Results for crystals of four elements: density, mean nearest-neighbour distance and formation energy

The table lists the density, mean nearest-neighbour distance and formation energy of 9 crystals of four elements, calculated with PBE in SIESTA. The column for mean atomic mass is taken from the formula of each crystal rather than calculated.

| crystal | structure | density (g/cm³) | mean nearest-neighbour distance (Å) | mean atomic mass (u) | formation energy (eV/atom) |
|---|---|---|---|---|---|
| LiGaSeS | I2_12_12_1 | 3.487 | 2.39 | 47 | -1.054 |
| Mg3Zn2CdSe6 | P3m1 | 4.084 | 2.57 | 66 | -0.950 |
| Cu2ZnSnS4 | I-4 | 4.430 | 2.35 | 55 | -0.512 |
| Co2NiRuSi8 | Cm | 5.081 | 2.34 | 42 | -0.368 |
| Sr2RuSnO6 | P4/mbm | 6.171 | 2.15 | 49 | -2.041 |
| PdRuSiGe | Pmn2_1 | 8.469 | 2.47 | 77 | -0.447 |
| Ni2Ir2SiGe3 | Pm | 10.619 | 2.41 | 93 | -0.348 |
| CdRh2GePb2 | Fmm2 | 10.664 | 2.78 | 134 | -0.080 |
| Hf2Ta3CN4 | Cm | 14.097 | 2.21 | 97 | -1.302 |

The mean atomic mass and the density tend to rise together: where the mean atomic mass is higher, the density is usually higher. Mg3Zn2CdSe6 goes against this tendency. Its mean atomic mass is higher than that of Co2NiRuSi8 (66 u against 42 u), yet its density is lower (4.084 g/cm³ against 5.081 g/cm³). Density equals mean atomic mass divided by volume per atom. The atoms of Mg3Zn2CdSe6 are heavier than those of Co2NiRuSi8, but they also occupy more space, 26.766 Å³ against 13.681 Å³, which makes Mg3Zn2CdSe6 the less dense of the two. Of all entries, Hf2Ta3CN4 reaches the highest density with 14.097 g/cm³, while LiGaSeS stays at 3.487 g/cm³, the lowest value listed.